### Density of states near the Fermi level, surface energy, net spin moment per atom and work function of films with (100) faces from calculation

Below are 12 films with (100) faces. Their density of states near the Fermi level, surface energy, net spin moment per atom and work function come from PBEsol calculations carried out in VASP 6.6.1.

```
crystal        crystal structure    film  DOS within 0.2 eV of the Fermi level (states/eV per atom)  surface energy (J/m²)  net moment per atom (μB)  work function (eV)
HfVO4(100)                  Cmmm   9.8 Å                                                       0.29                  0.954                     0.167               6.262
VO2(100)                  rutile   6.8 Å                                                       0.43                  0.781                     0.331               5.712
NaMnSb(100)               P4/nmm   6.5 Å                                                       0.44                  0.540                     0.989               3.157
NbVO4(100)                 I-4m2   3.9 Å                                                       0.46                  0.642                     0.275               4.617
Mn2Cu3(100)                 C2/m  11.0 Å                                                       0.83                  2.081                     1.418               4.135
MnAlGe(100)               P4/nmm   3.9 Å                                                       0.84                  1.635                     0.981               4.525
GdFe2Ge2(100)             I4/mmm   6.0 Å                                                       0.93                  1.987                     2.090               3.987
Mn2Sb(100)                P4/nmm   5.8 Å                                                       0.95                  1.471                     2.084               4.190
CoCu2(100)                  C2/m  18.4 Å                                                       0.99                  2.207                     0.478               5.043
FeNi(100)                   C2/m  12.2 Å                                                       1.00                  2.306                     1.629               4.990
CoCu(100)                 P4/nmm   5.4 Å                                                       1.01                  2.332                     0.848               4.821
Co3Cu(100)                I4/mmm   7.0 Å                                                       1.18                  2.537                     1.282               4.810
```

Among these crystals, HfVO4(100) has the lowest density of states near the Fermi level, 0.29 states/eV per atom, while that of Co3Cu(100) is highest, 1.18 states/eV per atom. A higher surface energy tends to go with a higher density of states near the Fermi level in this table. The tendency does not hold for Mn2Cu3(100) and Mn2Sb(100). Although Mn2Cu3(100) has the higher surface energy, 2.081 J/m² compared with 1.471 J/m², its density of states near the Fermi level of 0.83 states/eV per atom is lower than the 0.95 states/eV per atom of Mn2Sb(100).